# Table of surface energy and ionisation energy for films with (001) faces

The following table contains calculated values: the surface energy and ionisation energy of 12 films with (001) faces, obtained with PBEsol in the unnamed code.

\begin{tabular}{lrrrr}
\hline
crystal & crystal structure & film & surface energy (J/m²) & ionisation energy (eV) \\
\hline
PbS(001) & rock salt & 11.8 Å & 0.223 & 4.4 \\
Sr5TeSe4(001) & I4/m & 9.4 Å & 0.370 & 4.5 \\
GeTe(001) & P4/nmm & 17.7 Å & 0.314 & 4.5 \\
TaInSe2S2(001) & P2\_1/c & 9.5 Å & 0.134 & 4.7 \\
AlN(001) & rock salt & 16.2 Å & 1.548 & 4.8 \\
RhAsTe(001) & P2\_13 & 15.4 Å & 1.060 & 4.9 \\
ZrS2(001) & P2\_1/c & 9.3 Å & 0.920 & 5.4 \\
LaBiO4(001) & C2/c & 8.3 Å & 0.957 & 5.8 \\
CdO(001) & P4\_2/mnm & 7.2 Å & 0.956 & 5.9 \\
NbGaO4(001) & P2/c & 9.9 Å & 1.306 & 6.9 \\
CuWO4(001) & P2/c & 10.0 Å & 0.874 & 7.1 \\
HfO2(001) & Pbca & 15.2 Å & 1.732 & 7.3 \\
\hline
\end{tabular}

Of the crystals listed, HfO2(001) has the highest surface energy, 1.732 J/m², and TaInSe2S2(001) the lowest, 0.134 J/m². On the whole, the crystals with the higher surface energy are also those with the higher ionisation energy. Not every pair follows this pattern. For AlN(001) the surface energy is 1.548 J/m² and for CuWO4(001) it is 0.874 J/m², so AlN(001) has the higher surface energy, yet the ionisation energy of AlN(001), 4.8 eV, is lower than the 7.1 eV of CuWO4(001). Of the crystals in the table, 3 contain sulfur. Their mean surface energy is 0.426 J/m², and that of the others 1.013 J/m².